### Results for crystals that contain palladium: volume per atom and formation energy

This table contains 15 crystals that contain palladium. Their volume per atom and formation energy were not taken from experiment but calculated with r2SCAN in the unnamed code. Unlike the other columns, the mean atomic mass is determined by the composition alone and does not come from the calculations.

\begin{tabular}{lrrrr}
\hline
crystal & structure & volume per atom (Å³) & mean atomic mass (u) & formation energy (eV/atom) \\
\hline
Mn2AuPd & Pmmm & 15.464 & 103.32 & -0.4248 \\
NbPd3 & I4/mmm & 15.268 & 103.04 & -0.4466 \\
PdPt3Si4 & Cm & 14.990 & 100.50 & -0.6521 \\
Mn2PdPt & Pmmm & 14.830 & 102.84 & -0.6337 \\
PdIrGe2 & P2\_1/c & 15.809 & 110.97 & -0.4184 \\
Ta2Pd5Ir5 & P2/c & 14.924 & 154.59 & -0.3522 \\
Cu2Au4Pd3Sb3 & P3m1 & 20.379 & 133.29 & 0.0917 \\
SrPd4O8 & R-3m & 15.082 & 49.33 & -0.8356 \\
Zr4Ni3PdSn4 & P-43m & 19.662 & 93.52 & -0.7788 \\
TaNbPd2 & Pccm & 16.465 & 121.67 & -0.3369 \\
CuPd2Sn3 & R-3c & 19.690 & 105.42 & -0.3247 \\
Cu2AuPdSn2 & P4/nmm & 17.311 & 111.32 & -0.1436 \\
Sc2Al3Pd3 & P-4m2 & 16.433 & 61.26 & -0.6913 \\
SrPdP & P6\_3/mmc & 22.038 & 75.00 & -1.1265 \\
Ni2Pd2Ir4Si5Ge3 & Pm & 14.342 & 91.09 & -0.5223 \\
\hline
\end{tabular}

At the upper end of the range of volume per atom lies SrPdP with 22.038 Å³. At the lower end lies Ni2Pd2Ir4Si5Ge3 with 14.342 Å³. When the crystals are ordered by volume per atom, the values of the formation energy show no clear trend. Averaged over the 3 crystals that contain copper, the volume per atom is 19.127 Å³. For the other crystals the average is 16.276 Å³.